The following table summarizes the volume per atom, net spin moment per atom outside the frozen 4f shells and formation energy of 10 crystals of four elements, as calculated with VASP 6.6.1 at the PBE level.

| crystal | volume per atom (Å³) | net moment per atom, without frozen 4f (μB) | formation energy (eV/atom) |
|---|---|---|---|
| Ba5HoNi3Ag3 (Pmc2_1) | 30.57 | 0.00 | -0.09 |
| PrFe4Ni5Sn2 (P4/mbm) | 14.33 | 0.93 | -0.11 |
| Nd2Al3Fe4C3 (Cmcm) | 13.84 | 0.30 | -0.16 |
| TmAl6Fe2Co4 (Immm) | 13.64 | 0.45 | -0.43 |
| PrSmV4Ge4 (P4/mmm) | 18.33 | 0.00 | -0.51 |
| Pr2Ni3Si3Ge2 (Ibam) | 16.63 | 0.00 | -0.71 |
| HoNi3Rh3Si4 (P-6m2) | 13.71 | 0.00 | -0.86 |
| BaPr2FeTe5 (I4/mcm) | 32.52 | 0.44 | -1.38 |
| Er3GaNiS7 (P6_3) | 20.01 | 0.00 | -1.75 |
| Ba3ErVS6 (R-3c) | 25.60 | 0.18 | -2.15 |

The volume per atom of TmAl6Fe2Co4 and HoNi3Rh3Si4 is almost the same (13.64 Å³ and 13.71 Å³), but their net spin moment per atom outside the frozen 4f shells differs clearly (0.45 μB and 0.00 μB). For the crystals in the table, the volume per atom gives no clear indication of the net spin moment per atom outside the frozen 4f shells. When the crystals are grouped, the 4 that contain iron show a mean net spin moment per atom outside the frozen 4f shells of 0.53 μB, while the remainder show 0.03 μB. It should be kept in mind that such calculations give no indication of whether every one of these crystals can be synthesized. Some are known only on paper.